### Calculated mean nearest-neighbour distance and band gap of crystals of space group P-42_1m that contain oxygen

Calculations with PBEsol in VASP 6.6.1 provided the mean nearest-neighbour distance and band gap of the 6 crystals of space group P-42_1m that contain oxygen in the table.

| crystal | mean nearest-neighbour distance (Å) | band gap (eV) |
|---|---|---|
| IrRuO4 | 1.9460 | 0.00 |
| Ta2PdO6 | 1.9385 | 0.00 |
| TiRuO4 | 1.9331 | 0.00 |
| AlSbO4 | 1.9023 | 2.26 |
| MgNb2O6 | 1.9200 | 2.56 |
| TaAlO4 | 1.8906 | 3.47 |

The band gap tends to decrease as the mean nearest-neighbour distance increases: crystals whose mean nearest-neighbour distance is larger mostly have a smaller band gap. Compared with AlSbO4, MgNb2O6 has a larger mean nearest-neighbour distance (1.9200 Å against 1.9023 Å) and nevertheless a larger band gap (2.56 eV against 2.26 eV).